## Electron affinity, minimum direct gap, ionisation energy and surface energy for a set of films with (001) faces

For 11 films with (001) faces, the electron affinity, minimum direct gap, ionisation energy and surface energy were computed with PBE, using CP2K. The results are given in the table.

| crystal | crystal structure | film | electron affinity (eV) | minimum direct gap (eV) | ionisation energy (eV) | surface energy (J/m²) |
|---|---|---|---|---|---|---|
| Sc2AlN3(001) | Immm | 13.9 Å | 2.68 | 0.69 | 3.37 | 2.6 |
| Ta3N5(001) | Cmcm | 5.2 Å | 4.47 | 0.86 | 5.30 | 1.9 |
| MgSiO3(001) | C2/m | 11.1 Å | 3.81 | 2.43 | 6.24 | 1.6 |
| Al2O3(001) | C2/m | 16.5 Å | 3.82 | 2.74 | 6.56 | 1.5 |
| ZrHfO4(001) | P2_1/c | 8.0 Å | 2.95 | 3.35 | 6.30 | 1.4 |
| TaNO(001) | C2/m | 6.4 Å | 4.14 | 2.05 | 6.12 | 1.1 |
| GeO2(001) | Pbcn | 9.7 Å | 5.47 | 2.14 | 7.57 | 1.0 |
| NaLuO2(001) | I4_1/amd | 7.5 Å | 1.41 | 2.84 | 4.25 | 0.8 |
| Ba2PbO4(001) | I4/mmm | 6.7 Å | 2.35 | 1.43 | 3.75 | 0.6 |
| BiSeCl(001) | Pnma | 7.8 Å | 4.35 | 1.86 | 6.13 | 0.1 |
| CO2(001) | P4_12_12 | 16.9 Å | 3.70 | 5.75 | 9.28 | −0.7 |

Looking at the ionisation energy column, the largest value is 9.28 eV for CO2(001) and the smallest is 3.37 eV for Sc2AlN3(001). Crystals with a larger minimum direct gap mostly have a higher ionisation energy as well, though this is a tendency and not a strict rule. Compare NaLuO2(001) with GeO2(001). Although NaLuO2(001) has the larger minimum direct gap (2.84 eV versus 2.14 eV), its ionisation energy of 4.25 eV is lower than the 7.57 eV of GeO2(001).